### Calculated shear modulus, bulk modulus and minimum optical phonon frequency of crystals of space group Cmmm

Set out below are the shear modulus, bulk modulus and minimum optical phonon frequency of 11 crystals of space group Cmmm. Every value was calculated with UPET 0.3.1, using PET-OMat-S.

| crystal | shear modulus (GPa) | bulk modulus (GPa) | min. optical phonon at Γ (cm⁻¹) |
|---|---|---|---|
| MnAu5 | 21 | 128.45 | 56.4 |
| Ni3PdSi8 | 23 | 136.97 | 56.2 |
| SrEuAl8 | 25 | 56.11 | 66.9 |
| LaEuAl8 | 27 | 63.67 | 67.0 |
| BaEuAl8 | 27 | 54.24 | 60.9 |
| Ni3RuSi8 | 39 | 158.14 | 84.1 |
| FeNiPdPt | 64 | 156.62 | 64.8 |
| MnFe3Co2 | 90 | 192.63 | 135.7 |
| VGaO4 | 100 | 173.57 | -305.8 |
| ZrHf2WN4 | 103 | 281.75 | -106.2 |
| HfV3O8 | 108 | 220.99 | 82.1 |

The minimum optical phonon frequency ranges from -305.8 cm⁻¹ for VGaO4 to 135.7 cm⁻¹ for MnFe3Co2. One looks in vain here for a systematic link between the shear modulus and the minimum optical phonon frequency. Negative entries in the table of phonon frequencies are to be read as imaginary frequencies. Their presence shows that the structure, as given, is not stable.